## Calculated density and volume per atom of crystals of four elements

The table lists the density and volume per atom of 6 crystals of four elements, calculated with r2SCAN in VASP. Unlike the other columns, the mean atomic mass requires no calculation, only the formula.

\begin{tabular}{lrrrr}
\hline
crystal & structure & mean atomic mass (u) & density (g/cm³) & volume per atom (Å³) \\
\hline
Li2SnPbO4 & P-6m2 & 50.47 & 5.82 & 14.40 \\
ZrHf2Ti2N5 & C2/m & 61.40 & 9.33 & 10.93 \\
Ni3IrSiGe3 & Pm & 76.78 & 9.37 & 13.61 \\
AlHgAsSe & R3m & 95.37 & 6.17 & 25.68 \\
IrMoSiGe & Pmm2 & 97.22 & 11.53 & 14.01 \\
K2CuSbI6 & Fm-3m & 102.49 & 4.28 & 39.77 \\
\hline
\end{tabular}

- Of all entries, K2CuSbI6 has the largest volume per atom, at 39.77 Å³. ZrHf2Ti2N5 has the smallest, at 10.93 Å³.
- Crystals with a higher density tend to have a smaller volume per atom.
- IrMoSiGe and ZrHf2Ti2N5 depart from this. IrMoSiGe has the higher density (11.53 g/cm³ against 9.33 g/cm³), yet its volume per atom is larger (14.01 Å³ against 10.93 Å³).
- Density is the mean atomic mass over the volume per atom. For IrMoSiGe the volume per atom is larger, but the mean atomic mass, 97.22 u, exceeds that of ZrHf2Ti2N5, 61.40 u, by enough to make IrMoSiGe the denser crystal.